## Calculated maximum atomic spin moment and gap between filled and empty levels of point defects in crystals that contain nitrogen

This table holds 11 point defects in crystals that contain nitrogen. Each row gives the maximum atomic spin moment and gap between filled and empty levels, calculated with PBE+D3 in SIESTA. We take the structures as relaxed with PBE.

\begin{tabular}{lrrrr}
\hline
crystal & crystal structure & defect & max. spin moment of an atom (μB) & gap between filled and empty levels (eV) \\
\hline
MgSiN2 & Pna2\_1 & N vacancy (site 1 of 2), cell of 31 atoms & 0.26 & 0.46 \\
Si5GeN8 & Pm & C-doped, cell of 28 atoms & 0.55 & 0.44 \\
Ga3InN4 & Amm2 & In vacancy, −0.5\% biaxial strain in the (010) plane, cell of 31 atoms & 0.62 & 0.09 \\
AlGa2N3 & P3m1 & Ga interstitial, cell of 37 atoms & 0.28 & 0.20 \\
AlGa4InN6 & P3m1 & Ga interstitial, cell of 37 atoms & 0.27 & 0.08 \\
ZnAl6SnN8 & Pm & O-doped, cell of 32 atoms & 0.29 & 0.00 \\
Ge2SiN4 & I-42d & Al-doped, cell of 28 atoms & 0.09 & 0.00 \\
GaIn2N3 & P3m1 & In vacancy (site 3 of 4), cell of 35 atoms & 0.72 & 0.00 \\
GaInN2 & P3m1 & Ga vacancy (site 2 of 2), cell of 31 atoms & 0.63 & 0.00 \\
LiZnN & half-Heusler & N interstitial, cell of 49 atoms & 0.43 & 0.00 \\
BN & wurtzite & H interstitial, cell of 37 atoms & 0.30 & 1.23 \\
\hline
\end{tabular}

Compare the maximum atomic spin moment with the gap between filled and empty levels. No clear trend links them in this set.